## Calculated volumes per atom of crystals that contain iron

For 12 crystals that contain iron, the volumes per atom given here were calculated with PET-OMat-S, using UPET 0.3.1. The column for mean atomic mass needs no calculation, since it follows from the chemical formula.

\begin{tabular}{lrr}
\hline
crystal & mean atomic mass (u) & volume per atom (Å³) \\
\hline
FeCoNi2B4 (Pm) & 34.43 & 7.905 \\
FeCoN (Pmn2\_1) & 42.93 & 9.141 \\
Fe3CoNi2P3 (Amm2) & 48.53 & 11.008 \\
Fe3PtB4 (Imm2) & 50.73 & 8.750 \\
AlFe3Ge (Pm-3m) & 53.43 & 16.384 \\
KLaFeBiO6 (F-43m) & 53.88 & 13.743 \\
Ga2Fe6C (P4/mmm) & 54.06 & 11.259 \\
FeAsS (P2\_1/c) & 54.28 & 14.481 \\
MnFe3Co2Pd2 (P4mm) & 69.15 & 12.903 \\
FeCo3Pt2 (P3m1) & 103.80 & 12.821 \\
Fe2Pd5Pt (P4/mmm) & 104.86 & 14.716 \\
FePt3 (C2/m) & 160.27 & 14.460 \\
\hline
\end{tabular}

Where the mean atomic mass is higher, the volume per atom is mostly larger as well. FeCo3Pt2 goes against this trend. Its mean atomic mass is higher than that of AlFe3Ge, 103.80 u against 53.43 u. Yet its volume per atom is smaller, 12.821 Å³ against 16.384 Å³. Averaged over the 5 crystals that contain cobalt, the volume per atom is 10.756 Å³, compared with 13.399 Å³ for the rest.